For 13 crystals that contain gallium, the table gives minimum direct gaps. The values come from HSE06 calculations run in VASP. The structures used here had earlier been relaxed with r2SCAN. Mean atomic masses come straight from the formulas, not from the calculations.

```
crystal        structure  mean atomic mass (u)  minimum direct gap (eV)
Ga2Te5              I4/m                111.06                    1.704
Al2GaN3           P4/nmm                 27.62                    3.872
AlGaIn2P4             Cm                 56.28                    2.095
Al2GaIn2N5           R3m                 42.34                    1.837
GaIn5P6             P3m1                 69.14                    1.267
AlGaInP3            P3m1                 50.74                    2.010
LiGaC       half-Heusler                 29.56                    2.840
Ga5SbAs4            Imm2                 77.01                    0.955
GaInAs2            P-4m2                 83.60                    0.673
Al2Ga3P5             R3m                 41.80                    2.764
ScZnGaO4             R3m                 34.87                    4.206
Al5GaAs6           P-4m2                 54.51                    2.103
GaIn5As3P3            Cm                 80.13                    0.952
```

As a rule, the entries with a higher mean atomic mass are those with a smaller minimum direct gap. The trend does not hold for Ga2Te5 and Ga5SbAs4. Although the mean atomic mass of Ga2Te5 is higher (111.06 u versus 77.01 u), its minimum direct gap is larger (1.704 eV versus 0.955 eV). The largest minimum direct gap in the table belongs to ScZnGaO4, at 4.206 eV, and the smallest to GaInAs2, at 0.673 eV. Such calculations leave open whether all of these crystals can be made, since some exist only on paper.